## Volume per atom, net spin moment per atom and density computed for crystals that contain manganese

The table lists volume per atom, net spin moment per atom and density for 7 crystals that contain manganese, calculated with PBE in Quantum ESPRESSO 7.5. Mean atomic masses follow from the formulas, not from the calculations.

```
crystal      structure  mean atomic mass (u)  volume per atom (Å³)  net moment per atom (μB)  density (g/cm³)
MnFe3Co2          Cmmm                    57                 11.48                     2.173              8.2
Mn3PdN           Pm-3m                    57                 12.13                     1.891              7.8
Mn3Zn4Cu         Im-3m                    61                 13.56                     0.000              7.5
MnZn3       Cu3Au type                    63                 13.78                     0.663              7.6
MnNi2Sn        Heusler                    73                 13.90                     1.028              8.7
MnPd3       Cu3Au type                    94                 15.09                     1.134             10.3
MnGe3Se2S2        Imm2                    62                 20.78                     0.625              4.9
```

Crystals with a higher density mostly have a larger net spin moment per atom. Compared with Mn3PdN, MnNi2Sn has the higher density (8.7 g/cm³ against 7.8 g/cm³), yet its net spin moment per atom of 1.028 μB is smaller than the 1.891 μB of Mn3PdN. At 2.173 μB, the net spin moment per atom of MnFe3Co2 is the largest net spin moment per atom in the table. At 0.000 μB, that of Mn3Zn4Cu is the smallest net spin moment per atom.